### Computed change in volume per atom, distance to the site's neighbours and substitution energy for point defects in crystals that contain tungsten

Below are the change in volume per atom, distance to the site's neighbours and substitution energy of 10 point defects in crystals that contain tungsten. All values come from calculations with PBE+D3(BJ) in the unnamed code.

| crystal | crystal structure | defect | change in volume (%) | mean distance to neighbours (Å) | substitution energy (eV) |
|---|---|---|---|---|---|
| W2Se3S | P3m1 | Nb-doped, cell of 24 atoms | 0.5 | 2.51 | −0.926 |
| W3MoS8 | Pmm2 | P-doped, cell of 24 atoms | −1.0 | 2.41 | 1.798 |
| WMo3Te7S | Pm | Cl-doped, cell of 48 atoms | 0.6 | 2.49 | 0.614 |
| VWO4 | P-6m2 | P-doped, cell of 24 atoms | 3.3 | 2.40 | 4.189 |
| NbWSeS3 | P3m1 | P-doped, cell of 24 atoms | −0.3 | 2.41 | 1.789 |
| W2SeS3 | P3m1 | P-doped, cell of 24 atoms | −0.8 | 2.43 | 1.711 |
| NbWSe4 | P-6m2 | V-doped, cell of 24 atoms | −0.5 | 2.50 | −0.207 |
| WTe2 | Pmn2_1 | Cl-doped, cell of 24 atoms | −0.1 | 2.48 | −0.189 |
| NbW3Te8 | Pm | V-doped, cell of 48 atoms | −0.6 | 2.75 | 0.414 |
| WMoSe2S2 | P-6m2 | Re-doped, cell of 24 atoms | 0.1 | 2.39 | 1.810 |

The largest distance to the site's neighbours in the table belongs to V-doped NbW3Te8 (2.75 Å), the smallest to Re-doped WMoSe2S2 (2.39 Å). In general, a higher substitution energy goes with a smaller distance to the site's neighbours in this table. With a substitution energy of 0.414 eV, V-doped NbW3Te8 exceeds V-doped NbWSe4 (−0.207 eV) in this respect, yet the distance to the site's neighbours of V-doped NbW3Te8, 2.75 Å, is larger than that of V-doped NbWSe4, 2.50 Å. Of the entries, 3 contain tellurium, and their mean distance to the site's neighbours is 2.57 Å, compared with 2.44 Å for the remaining crystals.